Crystals of four elements: band gap and effective hole mass

For this part of the report we calculated the band gap and effective hole mass of 13 crystals of four elements using WC in Quantum ESPRESSO, and the results are collected in the table. The structures we used were relaxed beforehand with a different method, r2SCAN. Unlike the other columns, the mean atomic mass is taken from the formula and not from the calculations.

```
crystal,mean atomic mass (u),band gap (eV),hole mass (mₑ)
Mg4SiGeO8 (P3m1),23,4.0,3.690
LaScAl2O6 (P-3m1),33,3.5,1.655
La2YAl3O9 (P-3m1),39,3.2,0.828
Tl3SeO4F (I4/mcm),86,2.8,0.869
TiGeN2O (Cc),33,2.6,2.009
Ta3SbN4O4 (Cm),65,2.2,1.277
LaAl2BiO6 (P-3m1),50,2.2,1.952
SrTi2PbO6 (P4/mmm),49,1.5,0.488
HgSn2C3N6 (C2/m),47,1.4,0.874
ZnCd2WN4 (Pc),66,1.4,1.287
Mg2Cd4Se3S3 (P3m1),69,0.9,0.371
SrAlSnH (P3m1),59,0.6,0.194
Al2AgAuO4 (P-6m2),53,0.5,0.462
```

When we compare the effective hole mass with the band gap, we see that a larger effective hole mass usually comes with a larger band gap. ZnCd2WN4 and La2YAl3O9 depart from this pattern. The effective hole mass is larger for ZnCd2WN4 (1.287 mₑ) than for La2YAl3O9 (0.828 mₑ), yet the band gap of ZnCd2WN4, at 1.4 eV, is smaller than the 3.2 eV found for La2YAl3O9. Likewise, for LaAl2BiO6 and Tl3SeO4F the effective hole mass is larger for LaAl2BiO6 (1.952 mₑ against 0.869 mₑ), but the band gap does not go along with it: 2.2 eV for LaAl2BiO6 is smaller than 2.8 eV for Tl3SeO4F. The effective hole mass ranges from 0.194 mₑ for SrAlSnH up to 3.690 mₑ for Mg4SiGeO8.